Crystals of space group C2/m that contain sulfur: band gap and volume per atom

Listed below are 10 crystals of space group C2/m that contain sulfur with their band gap and volume per atom, each worked out in VASP 6.6.1 with PBE. Band gaps from PBE are typically smaller than measured band gaps.

| crystal | band gap (eV) | volume per atom (Å³) |
|---|---|---|
| Y2GeS4 | 1.41 | 24.71 |
| Y4S3N2 | 1.44 | 21.34 |
| Ta3S4 | 0.00 | 17.49 |
| Zr3S2 | 0.00 | 19.37 |
| MoS2 | 1.54 | 19.49 |
| TiAsS3 | 0.63 | 24.53 |
| ZrSb4S3 | 0.00 | 26.33 |
| CdS2 | 0.00 | 23.62 |
| SrIn2Te2S2 | 1.32 | 32.65 |
| Ga2S | 0.00 | 20.22 |

Zr3S2 and MoS2 have nearly the same volume per atom (19.37 Å³ and 19.49 Å³), but their band gap differs clearly (0.00 eV against 1.54 eV). We looked for a connection between the volume per atom and the band gap in these data, but there is no clear one.